The elastic constant C33 and mean nearest-neighbour distance of 10 crystals that contain zinc are given in the table below. None of these values is measured: each was calculated with PET-OMAD-S+D3(BJ) in UPET.

\begin{tabular}{lrr}
\hline
crystal & C33 (GPa) & mean nearest-neighbour distance (Å) \\
\hline
Zn2NCl (P3m1) & 68 & 2.025 \\
ZnSiN2 (R3m) & 382 & 1.772 \\
MgZnHgS3 (P3m1) & 110 & 2.374 \\
MgZnSe2 (R3m) & 98 & 2.446 \\
Zn7Se3S4 (R3m) & 135 & 2.325 \\
MgZnSe2 (P3m1) & 97 & 2.448 \\
Zn2PCl (P3m1) & 57 & 2.309 \\
Zn3TeSe2 (P6\_3mc) & 120 & 2.443 \\
Zn2Cd2TeS3 (P3m1) & 124 & 2.411 \\
Zn5CdTe3Se3 (P3m1) & 112 & 2.494 \\
\hline
\end{tabular}

In this table there is no clear relationship between the elastic constant C33 and the mean nearest-neighbour distance.